## Crystals that contain mercury: shear modulus, volume per atom and bulk modulus

For 9 crystals that contain mercury, shear modulus, volume per atom and bulk modulus were calculated with SevenNet-l3i5 using SevenNet. The results are tabulated below.

| crystal | structure | shear modulus (GPa) | volume per atom (Å³) | bulk modulus (GPa) |
|---|---|---|---|---|
| Cu2HgSiTeSeS2 | Cm | 18 | 22.8 | 55.04 |
| ZnHgPb6Te8 | P2/m | 13 | 34.5 | 20.64 |
| Mg2Hg2SeS3 | P3m1 | 16 | 26.0 | 48.13 |
| Zn3CdHgSe5 | Imm2 | 17 | 26.2 | 50.18 |
| HgGeO3 | R32 | 24 | 12.2 | 140.59 |
| Ca3HgO4 | P4/mmm | 55 | 14.4 | 103.91 |
| ZnCdHg2S4 | Amm2 | 16 | 25.0 | 52.66 |
| MgHg4Te4Se | I-4 | 12 | 35.3 | 35.82 |
| Zn5Hg2SeS6 | R3m | 21 | 22.5 | 60.24 |

The volume per atom ranges from 12.2 Å³ for HgGeO3 to 35.3 Å³ for MgHg4Te4Se. A higher bulk modulus generally goes with a smaller volume per atom in this set. An exception: the bulk modulus of Zn3CdHgSe5 is higher than that of Mg2Hg2SeS3 (50.18 GPa against 48.13 GPa), whereas its volume per atom is larger (26.2 Å³ against 26.0 Å³). The 3 crystals that contain tellurium have a mean volume per atom of 30.9 Å³, the others one of 21.1 Å³.